# Point defects in crystals that contain silicon and their defect formation energy, maximum shift of a host atom and outward shift of the neighbours

Listed here are 13 point defects in crystals that contain silicon with their defect formation energy, maximum shift of a host atom and outward shift of the neighbours, each obtained from a SevenNet-0+D3(BJ) calculation in SevenNet.

```
crystal,crystal structure,defect,defect formation energy (eV),max. shift of a host atom (Å),mean outward shift of neighbours (Å)
SiP2,Pbam,"Si vacancy (site 1 of 2), cell of 47 atoms",1.16,1.3,-0.31
Si2GeO6,C2,"O vacancy (site 3 of 3), cell of 35 atoms",4.55,0.4,-0.30
Si2N2O,Cmc2_1,"O vacancy, cell of 29 atoms",6.70,0.3,-0.28
SiO2,I-4m2,"O vacancy (site 3 of 3), cell of 29 atoms",5.87,0.3,-0.28
CaCdSi2O6,C2/c,"O vacancy (site 1 of 3), cell of 39 atoms",6.25,0.5,-0.27
Si4SeN4O,Cm,"N vacancy (site 2 of 2), cell of 29 atoms",4.13,0.2,-0.18
Si2GeSn3N8,C2,"Sn vacancy (site 2 of 2), cell of 27 atoms",7.63,0.3,-0.07
Si3Ge3N8,Imm2,"N vacancy (site 3 of 4), cell of 27 atoms",3.47,0.2,0.01
SiGe,Cm,"Ge-on-Si antisite (next to 3 Ge and 1 Si), −2% biaxial strain in the (11-20) plane, cell of 32 atoms",-0.02,0.0,0.03
SiGeSn2O8,Cmm2,"Sn vacancy (site 1 of 2), cell of 23 atoms",10.95,0.1,0.05
MgSiO3,R3c,"Mg vacancy, cell of 39 atoms",7.84,0.1,0.07
SnSiO4,Cmmm,"Sn vacancy, +1.5% biaxial strain in the (001) plane, cell of 23 atoms",8.74,0.4,0.11
Si7Ge8Sn,F-43m,"Sn-on-Ge antisite (next to 3 Si and 1 Sn), cell of 32 atoms",0.51,0.1,0.12
```

For outward shift of the neighbours, the range runs from -0.31 Å for the Si vacancy in SiP2 up to 0.12 Å for the Sn-on-Ge antisite in Si7Ge8Sn. Where the outward shift of the neighbours is larger, the maximum shift of a host atom is usually smaller. The trend does not hold for the Sn vacancy in SnSiO4 and the N vacancy in Si4SeN4O. Although the Sn vacancy in SnSiO4 has the larger outward shift of the neighbours (0.11 Å against -0.18 Å), its maximum shift of a host atom is larger: 0.4 Å against 0.2 Å. Here the defects carry no charge, and the energies assume exchange of atoms with the pure elements.